Debye temperature, mean nearest-neighbour distance, maximum zone-centre phonon frequency without LO shift and shear modulus in crystals of space group C2/m

For this comparison I took 12 crystals of space group C2/m and calculated their Debye temperature, mean nearest-neighbour distance, maximum zone-centre phonon frequency without LO shift and shear modulus with PET-OMAD-S, using UPET.

| crystal | elastic Debye temperature (K) | mean nearest-neighbour distance (Å) | max. phonon at Γ, no LO shift (cm⁻¹) | shear modulus (GPa) |
|---|---|---|---|---|
| Ta2Nb2V3N7 | 512 | 2.07 | 653 | 105 |
| TaV2MoC4 | 649 | 2.07 | 722 | 159 |
| WMo5N6 | 674 | 2.15 | 629 | 203 |
| Hf3NbN4 | 511 | 2.21 | 569 | 151 |
| Zr5HfN6 | 586 | 2.26 | 539 | 137 |
| ZrHfTi2S8 | 317 | 2.44 | 348 | 29 |
| Cu6Pt | 303 | 2.50 | 242 | 49 |
| Nb3Al8 | 553 | 2.70 | 350 | 84 |
| CuAu3Sn4 | 183 | 2.71 | 204 | 25 |
| Sr3Hf3Al16 | 348 | 2.73 | 394 | 38 |
| Zr4ZnPt | 254 | 2.87 | 221 | 37 |
| NaTlSb2Te4 | 171 | 3.09 | 153 | 17 |

Crystals with a higher shear modulus mostly turn out to have a higher Debye temperature as well. Hf3NbN4 and Nb3Al8 break the pattern. With 151 GPa, Hf3NbN4 has the higher shear modulus (against 84 GPa for Nb3Al8), while its Debye temperature of 511 K is lower than the 553 K of Nb3Al8. The 4 crystals that contain nitrogen average 571 K in Debye temperature. The remaining ones average 347 K.